# Crystals of space group P-6m2: calculated densities of states near the Fermi level

Using the unnamed code with PBE, we calculated the densities of states near the Fermi level of 6 crystals of space group P-6m2, and the results are collected in the table. Before the calculations, each structure was relaxed with PBE+D3(BJ). Values of mean atomic mass follow from the formula alone.

| crystal | DOS within 0.2 eV of the Fermi level (states/eV per atom) | mean atomic mass (u) |
|---|---|---|
| ReMoS4 | 0.6 | 68.40 |
| VReTe2S2 | 0.7 | 92.75 |
| TaReTe2S2 | 1.0 | 114.41 |
| ReWTe2S2 | 0.3 | 114.89 |
| TiReTe2S2 | 0.9 | 92.23 |
| NbMoS4 | 0.4 | 52.85 |

In this set, knowing the mean atomic mass of a crystal says little about its density of states near the Fermi level. Among all entries, TaReTe2S2 shows the highest density of states near the Fermi level (1.0 states/eV per atom) and ReWTe2S2 the lowest (0.3 states/eV per atom). Close in mean atomic mass, at 114.41 u and 114.89 u, the crystals TaReTe2S2 and ReWTe2S2 still differ markedly in density of states near the Fermi level, with 1.0 states/eV per atom and 0.3 states/eV per atom.